The table below gives calculated density and volume per atom for 9 crystals that contain magnesium, obtained with MACE-MPA-0 as implemented in MACE.

| crystal | structure | density (g/cm³) | volume per atom (Å³) |
|---|---|---|---|
| MgHfCu2O4 | P-3m1 | 6.2 | 13.19 |
| MgCd5O6 | Cm | 5.8 | 16.14 |
| Ca2MgWO6 | Fm-3m | 5.2 | 12.32 |
| Mg4Zn3O7 | R3m | 4.9 | 9.88 |
| MgAgHBr2 | Pmmm | 4.7 | 20.73 |
| CaMgTi4O8 | Amm2 | 4.3 | 10.57 |
| Mg4Te2SeS | P-42m | 3.3 | 29.56 |
| MgP2O6 | C2/c | 2.9 | 11.74 |
| LiMg7 | P-6m2 | 1.6 | 22.44 |

Within this table, volume per atom and density show no clear relationship. The density of a crystal is its mean atomic mass over its volume per atom, and a factor of 1.6605 converts u/Å³ to g/cm³. The largest volume per atom in the table belongs to Mg4Te2SeS (29.56 Å³), and the smallest to Mg4Zn3O7 (9.88 Å³).